Unnamed-code calculations with PBEsol provided the shear modulus, minimum optical phonon frequency, Poisson's ratio and elastic constant C12 of the 12 crystals of two elements in the table.

| crystal | structure | shear modulus (GPa) | min. optical phonon at Γ (cm⁻¹) | Poisson's ratio | C12 (GPa) |
|---|---|---|---|---|---|
| ThGa12 | Fm-3m | 22 | -73 | 0.3433 | 58 |
| GeSn | wurtzite | 32 | 36 | 0.2501 | 35 |
| Th3Pb2 | P4/mbm | 39 | 50 | 0.2929 | 59 |
| SiGe11 | P3m1 | 47 | 39 | 0.2216 | 40 |
| Sc3S2 | R-3m | 48 | 134 | 0.2717 | 35 |
| Ti3W5 | Im-3m | 64 | 116 | 0.3739 | 190 |
| Ti5Ir3 | P4/mmm | 65 | 76 | 0.3561 | 201 |
| TiZn2 | cubic Laves | 73 | 93 | 0.2504 | 74 |
| Cu2Mo | P6/mmm | 91 | 82 | 0.3119 | 143 |
| TiMo2 | I4/mmm | 94 | 223 | 0.3049 | 107 |
| Ti3Ru2 | I4/mmm | 103 | 136 | 0.2803 | 100 |
| NbC | WC type | 105 | 501 | 0.3366 | 179 |

The Poisson's ratio and the elastic constant C12 tend to increase together across the table. Contrary to this tendency, the elastic constant C12 of ThGa12 (58 GPa) is lower than that of TiMo2 (107 GPa), even though the Poisson's ratio of ThGa12 (0.3433) is higher than that of TiMo2 (0.3049). Of the crystals listed, Ti3W5 has the highest Poisson's ratio (0.3739) and SiGe11 the lowest (0.2216). Where a phonon frequency in the table is negative, the frequency is imaginary. This signifies that the structure is not stable in the form shown.